## Calculated electron affinity and ionisation energy for single layers

Below are electron affinity and ionisation energy of 8 single layers. All values were calculated in VASP 6.6.1 with r2SCAN. Geometries come from a prior relaxation with PBEsol.

\begin{tabular}{lrr}
\hline
crystal & electron affinity (eV) & ionisation energy (eV) \\
\hline
Bi4Sb2S9 & 5.126 & 6.08 \\
Bi4Sb2Se9 & 4.845 & 5.78 \\
TeI & 4.512 & 5.61 \\
Bi4Sb2Te9 & 4.238 & 5.28 \\
GeBi2Te2Se2 & 4.807 & 5.10 \\
In2Sb2Te5S & 4.927 & 5.04 \\
ZnO & 3.441 & 4.84 \\
WTe2 & 3.483 & 4.80 \\
\hline
\end{tabular}

The electron affinity is largest for Bi4Sb2S9 (5.126 eV) and smallest for ZnO (3.441 eV). Electron affinity and ionisation energy tend to rise together. Compared with TeI, In2Sb2Te5S has the larger electron affinity (4.927 eV against 4.512 eV), yet its ionisation energy of 5.04 eV is lower than the 5.61 eV of TeI. Mean electron affinity: 4.784 eV for the 4 crystals that contain antimony, 4.061 eV for the rest.